## Table of densities for crystals of space group C2/c

We ran PBE calculations in the unnamed plane-wave code on 12 crystals of space group C2/c, and the table shows the resulting densities. While the other values are calculated, the mean atomic mass is read off from the composition given by the formula.

```
crystal   mean atomic mass (u)  density (g/cm³)
Ta                         181             16.1
Ba                         137              3.6
Sb                         122              6.6
Br                          80              3.3
As                          75              5.5
Cu                          64              8.7
CdS2                        59              4.1
ZrO2                        41              5.9
Ca5Ge2N6                    33              3.6
Si                          28              2.9
Al                          27              2.7
LiH                          4              0.4
```

Crystals with a higher mean atomic mass mostly have a higher density as well, although the trend is not strict. One exception to this is Ba, which has a higher mean atomic mass than Cu (137 u against 64 u), yet its density of 3.6 g/cm³ is lower than the 8.7 g/cm³ of Cu.

The atoms of Ba weigh more on average than those of Cu, yet Ba is less dense. This is because each atom occupies 63.0 Å³, against 12.1 Å³ in Cu, and density is mean atomic mass over volume per atom. The same happens with Br and ZrO2: although the mean atomic mass of Br is higher (80 u compared with 41 u), the density of Br is lower, at 3.3 g/cm³ against 5.9 g/cm³ for ZrO2. Because density is the mean atomic mass over the volume per atom, the roomier packing of Br (40.5 Å³ per atom, against 11.6 Å³ for ZrO2) accounts for its lower density, even though its atoms are heavier. Of all the crystals in the table, Ta has the highest density at 16.1 g/cm³, while LiH has the lowest at 0.4 g/cm³.